Listed below are substitution energy, density of states near the Fermi level and change in volume per atom of 8 point defects in crystals that contain nickel. All values were calculated with BEEF-vdW using VASP.

\begin{tabular}{lrrrrr}
\hline
crystal & crystal structure & defect & substitution energy (eV) & DOS within 0.4 eV of the Fermi level (states/eV per atom) & change in volume (\%) \\
\hline
NiSi2 & fluorite & Pb-doped, cell of 48 atoms & 5.88 & 0.376 & 5.4 \\
AlNi & CsCl type & Cd-doped, cell of 32 atoms & 2.75 & 0.416 & 3.1 \\
AlNi7 & Fm-3m & Cd-doped, cell of 32 atoms & 2.36 & 1.299 & 2.0 \\
HfNi2Si2 & I4/mmm & Sn-doped, cell of 25 atoms & 2.17 & 0.561 & 3.5 \\
Co5NiS8 & F-43m & Au-doped, cell of 56 atoms & 1.28 & 0.678 & 1.6 \\
Ni2Ge & P6\_3/mmc & As-doped, cell of 36 atoms & 0.37 & 0.621 & 0.3 \\
NbAl5Ni2 & I4/mmm & Co-doped, cell of 32 atoms & 0.07 & 0.336 & -0.3 \\
InNi3Sn2 & P6/mmm & Ga-doped, cell of 36 atoms & -0.10 & 0.465 & -0.8 \\
\hline
\end{tabular}

Change in volume per atom ranges from -0.8 % for Ga-doped InNi3Sn2 to 5.4 % for Pb-doped NiSi2. Broadly, change in volume per atom rises with substitution energy. An exception is Cd-doped AlNi. Its substitution energy, 2.75 eV, is higher than that of Sn-doped HfNi2Si2, 2.17 eV, but its change in volume per atom, 3.1 %, is smaller than the 3.5 % of Sn-doped HfNi2Si2.